# Computed distance to the site's neighbours and maximum atomic spin moment for point defects in crystals that contain silicon

The distance to the site's neighbours and maximum atomic spin moment of 7 point defects in crystals that contain silicon were calculated with PBEsol in VASP, and the results are collected in the following table.

\begin{tabular}{lrrrr}
\hline
crystal & crystal structure & defect & mean distance to neighbours (Å) & max. spin moment of an atom (μB) \\
\hline
MnSi & P2\_13 & 6.25\% Zn & 2.593 & 1.4 \\
Si3GeO8 & C2/m & 12.5\% N & 1.838 & 0.6 \\
In2Si2O7 & C2/m & 7.14\% N & 1.675 & 0.5 \\
CoSi & CsCl type & Zn-doped, cell of 32 atoms & 2.483 & 0.4 \\
Y2Si2O7 & C2/m & Bi-doped, cell of 33 atoms & 2.075 & 0.3 \\
SiO2 & C2/c & H-doped, cell of 24 atoms & 1.720 & 0.2 \\
FeSi & P2\_13 & 12.5\% P & 2.526 & 0.2 \\
\hline
\end{tabular}

- No clear relation between maximum atomic spin moment and distance to the site's neighbours is apparent in this table.
- The mean distance to the site's neighbours is 1.827 Å for the 4 crystals that contain oxygen and 2.534 Å for all other crystals in the table.
- MnSi with 6.25% Zn and In2Si2O7 with 7.14% N mark the two ends of the distance to the site's neighbours range, at 2.593 Å and 1.675 Å respectively.